Maximum zone-centre phonon frequency without LO shift and volume per atom, computed for crystals of space group P3m1

Listed are 9 crystals of space group P3m1. For each, maximum zone-centre phonon frequency without LO shift and volume per atom were calculated with PET-OMat-S, using UPET 0.3.1.

```
crystal	max. phonon at Γ, no LO shift (cm⁻¹)	volume per atom (Å³)
Al6CoNiCu2	363.72	14.2
InCo2Cu	257.26	14.2
TaSi7C8	885.39	11.0
Ga2B3SbN6	1103.93	9.4
B4PN3	1104.81	7.2
Al2BiP	412.03	26.6
Cd3SnO4	445.01	17.4
Co2Pd2Te2SeS	207.61	17.8
CoCuPdSn	268.99	16.7
```

Volume per atom: maximum 26.6 Å³ for Al2BiP, minimum 7.2 Å³ for B4PN3. In most cases, the larger the volume per atom, the lower the maximum zone-centre phonon frequency without LO shift. Al2BiP and InCo2Cu do not follow this tendency. The volume per atom of Al2BiP is larger (26.6 Å³ vs. 14.2 Å³), yet its maximum zone-centre phonon frequency without LO shift is higher than that of InCo2Cu (412.03 cm⁻¹ vs. 257.26 cm⁻¹). Likewise, Cd3SnO4 (volume per atom 17.4 Å³, maximum zone-centre phonon frequency without LO shift 445.01 cm⁻¹) and Al6CoNiCu2 (volume per atom 14.2 Å³, maximum zone-centre phonon frequency without LO shift 363.72 cm⁻¹) do not follow the tendency: Cd3SnO4 has the larger volume per atom, but its maximum zone-centre phonon frequency without LO shift is higher.